**A comparison of elastic constant C33, Debye temperature and maximum zone-centre phonon frequency without LO shift across crystals that contain chromium**

This table collects calculated elastic constant C33, Debye temperature and maximum zone-centre phonon frequency without LO shift for 13 crystals that contain chromium. The calculations were carried out in MACE 0.3.16 with MACE-MPA-0.

```
crystal	C33 (GPa)	elastic Debye temperature (K)	max. phonon at Γ, no LO shift (cm⁻¹)
CrCoTeSe (P3m1)	106.5	241.5	178
LiCrAsCl (P3m1)	72.3	276.7	273
NbCrMo (P3m1)	349.4	361.4	230
Ta5Cr5N12 (P321)	275.0	400.6	581
NbCrN2 (P3m1)	255.6	450.5	535
CrFeNi2 (P4mm)	300.6	466.1	246
Cr5Mo3 (P4/mmm)	473.6	492.8	294
Hf2NbCr2N5 (R3m)	330.1	505.9	480
CrAl5 (P6_322)	157.5	512.4	301
TiCr2WC2 (P4mm)	500.6	592.7	624
CrMoC2 (P4/mmm)	515.4	619.4	391
CrMo3C2N2 (P-3m1)	716.1	685.0	611
VCrCN (P4/mmm)	611.8	775.2	430
```

- The Debye temperature is highest for VCrCN, at 775.2 K, and lowest for CrCoTeSe, at 241.5 K.
- On the whole, crystals with a higher elastic constant C33 also have a higher Debye temperature, although the pattern is not perfect.
- NbCrMo goes against this. Its elastic constant C33 is higher than that of CrAl5 (349.4 GPa against 157.5 GPa), yet its Debye temperature is lower (361.4 K against 512.4 K).
- If the table is split into the 4 crystals that contain carbon and the remainder, the mean Debye temperature is 668.1 K for the first group and 412.0 K for the second.